For 7 crystals of space group Cm, this entry gives band gap, density and volume per atom as obtained from r2SCAN+D3(BJ) calculations in VASP.

| crystal | band gap (eV) | density (g/cm³) | volume per atom (Å³) |
|---|---|---|---|
| GaB4As2N3 | 1.0 | 3.75 | 13.515 |
| ZrSnS4 | 0.4 | 4.05 | 23.132 |
| NaZr2HO5 | 3.2 | 4.16 | 12.719 |
| In6Se5S | 0.9 | 5.32 | 29.045 |
| Sn6Se11S | 1.0 | 5.73 | 25.984 |
| GeSnBi4Se8 | 0.2 | 7.02 | 28.034 |
| WMo3Se7S | 1.0 | 7.25 | 20.174 |

Crystals with a larger band gap tend to have a smaller volume per atom. In6Se5S runs against this tendency: its band gap of 0.9 eV is larger than that of ZrSnS4 (0.4 eV), yet its volume per atom, 29.045 Å³, is larger than the 23.132 Å³ of ZrSnS4. NaZr2HO5 shows the largest band gap in the table (3.2 eV), while GeSnBi4Se8 shows the smallest (0.2 eV). Among the 3 crystals that contain tin, the band gap averages 0.5 eV. The remaining crystals average 1.5 eV.

Such calculations leave open whether every crystal here can be made. Several are known only on paper.